# Calculated densities of states near the Fermi level of crystals that contain selenium

The following table gives calculated densities of states near the Fermi level for 11 crystals that contain selenium. The calculations used LDA as implemented in VASP 6.6.1. All structures had been relaxed with PBE+D3(BJ) prior to the calculations reported here. The mean atomic mass is determined by the formula and is independent of the calculations.

```
crystal,DOS within 0.2 eV of the Fermi level (states/eV per atom),mean atomic mass (u)
Nb2TeSe2S (P3m1),0.967,83.9
HfVSe4 (P2/m),0.575,90.9
TaPtSeS3 (Pm),0.556,91.9
NbPtSe2S2 (P3m1),0.516,85.0
VBiSe4 (P2/m),0.494,96.0
NbWSe2S2 (P-6m2),0.488,83.1
TiMoSe2S2 (P-6m2),0.390,61.0
HfVPtSe6 (P3m1),0.350,99.8
Re2SeS3 (Pm),0.276,91.3
PtSe2 (CdI2 type),0.260,117.7
CaSe3N (R-3),0.167,58.2
```

Across the table, the density of states near the Fermi level and the mean atomic mass vary without a recognizable connection.